## Computed change in volume per atom and distance to the site's neighbours of selected zinc-doped crystals

In the table, calculated values of the change in volume per atom and distance to the site's neighbours are given for 7 zinc-doped crystals. The calculations were performed with SevenNet at the SevenNet-0 level.

```
crystal   crystal structure                      defect  change in volume (%)  mean distance to neighbours (Å)
Pt5Rh3               I4/mmm  Zn-doped, cell of 32 atoms                 -0.31                           2.7624
V3Ga                  Pm-3n  Zn-doped, cell of 32 atoms                  0.17                           2.6962
FeNi3            Cu3Au type  Zn-doped, cell of 32 atoms                  0.18                           2.5131
AlP             zinc blende  Zn-doped, cell of 54 atoms                  0.17                           2.3941
In2O3                  Pbca  Zn-doped, cell of 40 atoms                 -0.83                           2.1937
Li2PNO6                 R32  Zn-doped, cell of 40 atoms                 -0.73                           2.1553
SrLaGaO4               I4mm  Zn-doped, cell of 35 atoms                  1.06                           2.0925
```

The distance to the site's neighbours ranges from 2.0925 Å for Zn-doped SrLaGaO4 to 2.7624 Å for Zn-doped Pt5Rh3. For the crystals listed, the distance to the site's neighbours does not follow the change in volume per atom in any evident way. When the crystals are divided according to whether they contain oxygen, mean distances to the site's neighbours of 2.1472 Å (for the 3 that do) and 2.5915 Å (for the others) are found.